The following table gives calculated values for the density of states near the Fermi level and work function of 14 films that contain germanium. All values come from LDA calculations performed in GPAW. Before the calculations, the structures were relaxed with PBEsol.

| crystal | crystal structure | film | DOS within 0.2 eV of the Fermi level (states/eV per atom) | work function (eV) |
|---|---|---|---|---|
| ZrGe(100) | Pnma | 3.5 Å | 0.82 | 3.5 |
| TiTaRu2Ge2(001) | – | 12 Å, Ta at the surface | 0.60 | 4.0 |
| ZrTiSi2Ge2(100) | C2 | 4.4 Å | 0.61 | 4.4 |
| Ge3Sn4(001) | C2/m | 12.1 Å | 0.42 | 4.4 |
| TiNbSiGe(100) | – | 7 Å, Nb at the surface | 0.74 | 4.4 |
| CoGe(100) | C2/m | 11.4 Å | 0.72 | 4.5 |
| TaWSi2Ge2(010) | Amm2 | 9.3 Å | 0.57 | 4.6 |
| Ta3Si2Ge4(001) | C2 | 13.4 Å | 0.63 | 4.6 |
| W3Si4Ge2(010) | Fmm2 | 13.8 Å | 0.53 | 4.6 |
| SiGePbC(11-20) | R3m | 5.7 Å | 0.53 | 4.7 |
| TiSiGe(010) | C2/c | 12.5 Å | 0.50 | 4.8 |
| Ni2Pt2Si3Ge(010) | – | 11 Å, Ge at the surface | 0.39 | 4.9 |
| NiSiGe(110) | half-Heusler | 9.8 Å | 0.34 | 5.0 |
| BeGeAsP(11-20) | R3m | 5.6 Å | 0.27 | 5.5 |

Of all the entries, BeGeAsP(11-20) shows the largest work function (5.5 eV) and ZrGe(100) the smallest (3.5 eV). As a rule, those crystals whose density of states near the Fermi level is higher have a work function that is smaller. An exception is TaWSi2Ge2(010) compared with Ge3Sn4(001). Its density of states near the Fermi level is higher: 0.57 states/eV per atom versus 0.42 states/eV per atom. Its work function is larger: 4.6 eV versus 4.4 eV.